# Films that contain nickel: work function, density of states near the Fermi level and maximum atomic spin moment

Listed here are 16 films that contain nickel together with their work function, density of states near the Fermi level and maximum atomic spin moment. The values were computed with r2SCAN in the unnamed code. Structural relaxation had been carried out earlier with PBEsol, not with the method of these calculations.

| crystal | crystal structure | film | work function (eV) | DOS within 0.2 eV of the Fermi level (states/eV per atom) | max. spin moment of an atom (μB) |
|---|---|---|---|---|---|
| Mn5Ni2Pd3Ge5(10-10) | – | 10 Å, Ni at the surface | 4.479 | 0.40 | 3.945 |
| FeNi3(111) | – | 8 Å, Ni at the surface | 5.102 | 0.54 | 3.187 |
| MnFeNiPt(110) | P4mm | 7.6 Å | 4.636 | 0.61 | 4.157 |
| Fe3Ni5Ru2(101) | – | 10 Å, Ru at the surface | 5.234 | 0.63 | 3.014 |
| Fe3CoNiPd(010) | Cm | 7.2 Å | 4.591 | 0.76 | 3.159 |
| FeNi(100) | C2/m | 12.2 Å | 4.914 | 0.79 | 3.045 |
| Fe2Co4Ni(100) | – | 10 Å, Co at the surface | 4.599 | 0.79 | 3.002 |
| CoNiCu(100) | I4mm | 6.2 Å | 4.389 | 0.80 | 2.085 |
| Fe2Co3NiIr(100) | – | 10 Å, Ir at the surface | 5.214 | 0.81 | 3.011 |
| FeCoNi(11-20) | P3m1 | 6.2 Å | 4.215 | 0.85 | 3.134 |
| Co3Ni3Pd2Pt(11-20) | – | 8 Å, Pt at the surface | 4.704 | 0.87 | 2.168 |
| CoNiPd(11-20) | P3m1 | 3.9 Å | 4.463 | 0.90 | 2.182 |
| FeCo2Ni2(100) | – | 11 Å, Co at the surface | 4.557 | 0.93 | 2.943 |
| Ni5Pd(100) | C2/m | 3.8 Å | 4.218 | 1.04 | 0.926 |
| NiPd(110) | – | 9 Å, Pd at the surface | 4.877 | 1.17 | 1.074 |
| Ni2Pt(001) | – | 12 Å, Ni at the surface | 4.359 | 1.17 | 1.074 |

Among these crystals the maximum atomic spin moment is largest for MnFeNiPt(110) (4.157 μB) and smallest for Ni5Pd(100) (0.926 μB). The data indicate that a smaller maximum atomic spin moment is usually found alongside a higher density of states near the Fermi level. Against the tendency, FeCoNi(11-20) shows a higher density of states near the Fermi level than Fe2Co4Ni(100) (0.85 states/eV per atom against 0.79 states/eV per atom) together with a larger maximum atomic spin moment (3.134 μB against 3.002 μB). Averaged over the 9 crystals that contain iron, the maximum atomic spin moment is 3.184 μB, against 1.922 μB for the remaining crystals.